# Computed values for crystals that contain cadmium: effective electron mass, mean nearest-neighbour distance and effective hole mass

The table lists the effective electron mass, mean nearest-neighbour distance and effective hole mass of 15 crystals that contain cadmium, calculated with MS2 in VASP 6.6.1. Unlike the other columns, the mean atomic mass comes from the formula alone and was not calculated.

\begin{tabular}{lrrrrr}
\hline
crystal & structure & mean atomic mass (u) & electron mass (mₑ) & mean nearest-neighbour distance (Å) & hole mass (mₑ) \\
\hline
Rb2CdI4 & I4/mmm & 113.0 & 0.51 & 3.1588 & 0.57 \\
CsCdCl3 & cubic perovskite & 70.3 & 0.26 & 2.8513 & 0.62 \\
Rb2CdCl4 & I4/mmm & 60.7 & 0.51 & 2.7922 & 0.78 \\
CdPbSe2 & P-4m2 & 119.4 & 0.31 & 2.7418 & 0.68 \\
ZnCdTe2 & P-4m2 & 108.2 & 0.09 & 2.6906 & 0.20 \\
MgCdTeSe & Pmm2 & 85.8 & 0.16 & 2.6627 & 0.35 \\
CdPbS2 & P-4m2 & 95.9 & 0.38 & 2.6366 & 0.83 \\
Cd4TeSeS2 & Cm & 90.0 & 0.11 & 2.6018 & 0.31 \\
CdHgS2 & P-4m2 & 94.3 & 0.07 & 2.5515 & 0.18 \\
MgCdHg2SeS3 & Pm & 89.1 & 0.08 & 2.5214 & 0.22 \\
ZnCdSe2 & P-4m2 & 83.9 & 0.10 & 2.5101 & 0.24 \\
Mg2CdHgSeS3 & Amm2 & 67.1 & 0.19 & 2.4928 & 0.46 \\
Mg3CdSeS3 & Amm2 & 45.1 & 0.23 & 2.4784 & 0.54 \\
CdZnS2 & P-4m2 & 60.5 & 0.17 & 2.3976 & 0.37 \\
CdF2 & fluorite & 50.1 & 0.38 & 2.3418 & 2.78 \\
\hline
\end{tabular}

Crystals with a larger effective electron mass tend to have a larger effective hole mass as well, though not without exception. An exception can be seen in Rb2CdI4 and CdPbSe2. With an effective electron mass of 0.51 mₑ against 0.31 mₑ, Rb2CdI4 has the larger effective electron mass, and still its effective hole mass is smaller: 0.57 mₑ against 0.68 mₑ for CdPbSe2. A mean effective electron mass of 0.11 mₑ is found for the 3 crystals that contain mercury, against 0.27 mₑ for the remaining ones.